Computed net spin moments per atom for a set of crystals of three elements

Here the calculated net spin moments per atom are shown for 12 crystals of three elements. The values come from AM05 calculations carried out in SIESTA. Before these calculations, the structures had been relaxed with a different method, PBE. The mean atomic mass follows from the formula of each crystal, so it is known before any calculation is run.

```json
[
  {"crystal": "HgRu3C", "structure": "Pm-3m", "mean atomic mass (u)": 103.16, "net moment per atom (μB)": 0.0},
  {"crystal": "HgRu3B", "structure": "Pm-3m", "mean atomic mass (u)": 102.92, "net moment per atom (μB)": 0.1},
  {"crystal": "Fe3NiPt", "structure": "P2/m", "mean atomic mass (u)": 84.26, "net moment per atom (μB)": 1.8},
  {"crystal": "Rb2MnSe2", "structure": "Ibam", "mean atomic mass (u)": 76.76, "net moment per atom (μB)": 1.0},
  {"crystal": "TaVC2", "structure": "P-6m2", "mean atomic mass (u)": 63.98, "net moment per atom (μB)": 0.0},
  {"crystal": "CrTeC", "structure": "Pmn2_1", "mean atomic mass (u)": 63.87, "net moment per atom (μB)": 0.7},
  {"crystal": "LaCrO3", "structure": "Pnma", "mean atomic mass (u)": 47.78, "net moment per atom (μB)": 0.6},
  {"crystal": "Co7AgO8", "structure": "R-3m", "mean atomic mass (u)": 40.52, "net moment per atom (μB)": 0.0},
  {"crystal": "CrNiO2", "structure": "P3m1", "mean atomic mass (u)": 35.67, "net moment per atom (μB)": 1.1},
  {"crystal": "NaFeO2", "structure": "C2/m", "mean atomic mass (u)": 27.71, "net moment per atom (μB)": 0.0},
  {"crystal": "NaCrO2", "structure": "C2/m", "mean atomic mass (u)": 26.75, "net moment per atom (μB)": 0.0},
  {"crystal": "NaCrN2", "structure": "I-42d", "mean atomic mass (u)": 25.75, "net moment per atom (μB)": 0.2}
]
```

The 3 crystals that contain sodium have a mean net spin moment per atom of 0.1 μB, against 0.6 μB for the rest. There is no clear connection here between the mean atomic mass and the net spin moment per atom.